Values of effective electron mass and band gap for crystals of two elements

We calculated effective electron mass and band gap for 11 crystals of two elements. The method was GLLB-SC and the program was GPAW. The results are collected in the table below. The crystal structures were relaxed beforehand with PBEsol, a different method from the one used for these values. Unlike the other columns, the mean atomic mass was not computed. It is simply read off from the formula.

```
crystal            electron mass (mₑ)  band gap (eV)  mean atomic mass (u)
AlP (zinc blende)                0.33          2.767                    29
HfO2 (P4_2/nmc)                  0.97          7.764                    70
GaP (zinc blende)                0.32          2.516                    50
TiO2 (Pnma)                      5.13          5.497                    27
PbF2 (fluorite)                  0.74          7.242                    82
ZnS (zinc blende)                0.20          3.745                    49
Ga2O3 (P3_121)                   0.37          4.151                    37
CsO (P6_3/mmc)                   1.59          4.925                    74
Al2O3 (R-3c)                     0.43          9.610                    20
CaO (rock salt)                  0.63          7.286                    28
SnS2 (I4/m)                      0.21          1.338                    61
```

The band gap and the effective electron mass tend to move together. A crystal with a larger band gap usually has a larger effective electron mass as well. The tendency does not hold everywhere. Take Al2O3 and TiO2. The band gap of Al2O3 is 9.610 eV and that of TiO2 is 5.497 eV, so Al2O3 has the larger band gap. Even so, the effective electron mass of Al2O3 is smaller than that of TiO2, 0.43 mₑ compared with 5.13 mₑ. Al2O3 has the largest band gap in the table, 9.610 eV. At the other end, SnS2 has the smallest band gap, 1.338 eV.